The volume per atom and c-axis Drude plasma energy listed here for 9 crystals of two elements are calculated values. We obtained them with PBE+rVV10L in VASP.

| crystal | structure | volume per atom (Å³) | c-axis Drude plasma energy (eV) |
|---|---|---|---|
| NbP | WC type | 15.90 | 2.617 |
| TaB2 | P6/mmm | 9.20 | 9.280 |
| AlCu | P4/mmm | 13.46 | 9.260 |
| AlNi | CsCl type | 12.01 | 7.114 |
| NbC | WC type | 11.55 | 5.045 |
| MoB2 | P6/mmm | 8.78 | 8.763 |
| TiAl | P4/mmm | 16.11 | 4.446 |
| TaAl3 | I4/mmm | 15.86 | 2.081 |
| NbB2 | P6/mmm | 9.23 | 8.652 |

The c-axis Drude plasma energy ranges from 2.081 eV for TaAl3 to 9.280 eV for TaB2. The volume per atom and the c-axis Drude plasma energy mostly move in opposite directions: a larger volume per atom usually comes with a lower c-axis Drude plasma energy.

AlCu and NbC go against this tendency. AlCu has the larger volume per atom of the two (13.46 Å³ against 11.55 Å³), yet its c-axis Drude plasma energy (9.260 eV) is higher than that of NbC (5.045 eV). TiAl and TaAl3 also go against the tendency. The volume per atom of TiAl is 16.11 Å³ and that of TaAl3 is 15.86 Å³, while their c-axis Drude plasma energies are 4.446 eV and 2.081 eV, so the c-axis Drude plasma energy of TiAl is higher. The mean c-axis Drude plasma energy is 8.898 eV among the 3 crystals that contain boron and 5.094 eV among the others.